Crystals of two elements and their shear modulus and Poisson's ratio

Below are 18 crystals of two elements. We calculated their shear modulus and Poisson's ratio with LDA, using Quantum ESPRESSO 7.5.

```
crystal            shear modulus (GPa)  Poisson's ratio
Si3C5 (P-43m)                   227.00           0.1612
SiO2 (rutile)                   220.50           0.2149
GeC (zinc blende)               158.26           0.1806
RuP2 (Pnnm)                     152.50           0.2141
LaB6 (Pm-3m)                    140.92           0.2004
NbC (WC type)                   109.34           0.3369
NbAs (I4_1md)                    95.05           0.2812
VMo (CsCl type)                  82.69           0.3553
ZnO (rock salt)                  76.16           0.3377
TiAs (rock salt)                 73.08           0.2731
YAu2 (I4/mmm)                    45.95           0.3396
NiGe2 (fluorite)                 36.28           0.3756
LaZn (CsCl type)                 27.39           0.2995
BaSe (rock salt)                 24.28           0.2685
Li3Au (Fm-3m)                    11.57           0.3775
AgCl (rock salt)                  8.84           0.4394
Li3Mg (Fm-3m)                     7.13           0.3461
NaF (zinc blende)                 5.87           0.4337
```

As a rule, a higher shear modulus comes with a lower Poisson's ratio. There may be exceptions. Not all crystals follow it. VMo has a higher shear modulus than BaSe, 82.69 GPa versus 24.28 GPa. Its Poisson's ratio, however, is higher: 0.3553 versus 0.2685. Of all crystals in the table, Si3C5 has the highest shear modulus (227.00 GPa). NaF has the lowest shear modulus (5.87 GPa).